Change in volume per atom and distance to the site's neighbours of point defects in crystals that contain molybdenum

Listed here are 18 point defects in crystals that contain molybdenum with their change in volume per atom and distance to the site's neighbours, calculated at the rev-vdW-DF2 level using VASP.

\begin{tabular}{lrrrr}
\hline
crystal & crystal structure & defect & change in volume (\%) & mean distance to neighbours (Å) \\
\hline
WMoTe3S & P3m1 & 8.33\% Sb & -0.727 & 2.78 \\
TaMoSe3S & P3m1 & Br-doped, cell of 24 atoms & 0.298 & 2.63 \\
NbMoSe3S & P3m1 & In-doped, cell of 36 atoms & 2.073 & 2.77 \\
WMoTe2S2 & P-6m2 & Sb-doped, cell of 24 atoms & 3.858 & 2.63 \\
W3MoTe4Se4 & Pm & 25\% Br & -2.393 & 2.62 \\
W3MoTe2Se6 & P3m1 & 5.56\% P & -0.628 & 2.41 \\
VMoTe3Se & P3m1 & Br-doped, cell of 24 atoms & -2.235 & 2.60 \\
WMoTe2Se2 & P3m1 & Ti-doped, cell of 24 atoms & 0.473 & 2.64 \\
Mo4Te7Se & P3m1 & In-doped, cell of 36 atoms & 1.918 & 2.96 \\
Mo4Se7S & Pm & Sb-doped, cell of 24 atoms & 1.067 & 2.78 \\
Mo2SeS3 & P3m1 & Cl-doped, cell of 24 atoms & -1.162 & 2.50 \\
ZrMoS4 & P-6m2 & W-doped, cell of 24 atoms & 0.048 & 2.45 \\
WMo3Te4S4 & P3m1 & Sb-doped, cell of 36 atoms & -0.356 & 2.78 \\
ZrMoTe4 & P-6m2 & 25\% Br & -1.976 & 2.70 \\
TaMoO4 & P-6m2 & Sb-doped, cell of 24 atoms & 3.017 & 2.23 \\
MoTeSe & P3m1 & 25\% Nb & 1.308 & 2.61 \\
NbMoTe2Se2 & P3m1 & V-doped, cell of 24 atoms & -0.170 & 2.61 \\
Mo2TeSe2S & P3m1 & Bi-doped, cell of 24 atoms & 0.267 & 2.91 \\
\hline
\end{tabular}

Of the crystals in the table, In-doped Mo4Te7Se has the largest distance to the site's neighbours (2.96 Å) and Sb-doped TaMoO4 the smallest (2.23 Å). Sorting the crystals by distance to the site's neighbours does not bring their changes in volume per atom into any recognizable pattern. W3MoTe4Se4 with 25% Br and MoTeSe with 25% Nb are almost alike in distance to the site's neighbours, at 2.62 Å and 2.61 Å, while their change in volume per atom differs clearly, being -2.393 % for W3MoTe4Se4 with 25% Br and 1.308 % for MoTeSe with 25% Nb.